Calculated density, elastic constant C12, formation energy and elastic constant C33 of crystals that contain aluminium

This table collects density, elastic constant C12, formation energy and elastic constant C33 for 9 crystals that contain aluminium, all obtained from PET-MAD-S 1.6 calculations in UPET.

```
crystal      structure  density (g/cm³)  C12 (GPa)  formation energy (eV/atom)  C33 (GPa)
YAlN2            P-4m2            4.271       79.8                     −1.4519      146.5
YAl2N3           P-3m1            4.958      147.8                     −1.4197      511.6
Sc2AlInN4          R3m            5.507      132.7                     −1.3978      451.2
Al2GaInSe6          R3            5.379       61.7                     −0.7202      124.8
Al2AsP             R3m            3.058       44.1                     −0.6671      149.1
AlGa4BiN6         P3m1            6.639      110.0                     −0.4937      304.4
Al3In2SbAs4        R3m            4.619       39.8                     −0.4320      115.7
Al2In2BAs5         R3m            4.796       45.5                     −0.2252      151.8
MgAl7             R-3m            2.663       53.5                      0.0200      134.1
```

As a rule, the elastic constant C12 is higher for the crystals whose elastic constant C33 is higher. Compare Al2AsP and Al2GaInSe6. The elastic constant C33 is 149.1 GPa for Al2AsP and 124.8 GPa for Al2GaInSe6, and the elastic constant C12 is 44.1 GPa for Al2AsP and 61.7 GPa for Al2GaInSe6. The crystal with the higher elastic constant C33 thus has the lower elastic constant C12, against the tendency. Another deviation occurs between Al2In2BAs5 and YAlN2. The elastic constant C33 is higher for Al2In2BAs5 (151.8 GPa) than for YAlN2 (146.5 GPa), whereas the elastic constant C12 is lower for Al2In2BAs5 (45.5 GPa) than for YAlN2 (79.8 GPa).